This table covers 11 elemental crystals. The volume per atom and density shown for each were calculated with PBE+D3(BJ), with ABINIT 10.8.3 as the code.

```
crystal        volume per atom (Å³)  density (g/cm³)
Sn (fcc)                      26.93             7.32
Ge (Imma)                     18.71             6.45
Tl (hcp)                      29.62            11.46
As (R-3m)                     20.89             5.96
Ge (P6_3/mmc)                 23.50             5.13
Cs (C2/m)                    111.44             1.98
Zr (hcp)                      22.46             6.74
Ga (C2/c)                     18.28             6.33
Ge (Cmmm)                     18.65             6.47
Al (hcp)                      15.89             2.82
Ca (fcc)                      39.78             1.67
```

In this table there is no clear relation between the density and the volume per atom. Mean atomic mass over volume per atom gives the density directly. In units of u and Å³, a factor of 1.6605 turns this into g/cm³. The highest density in the table belongs to Tl (11.46 g/cm³), and the lowest to Ca (1.67 g/cm³).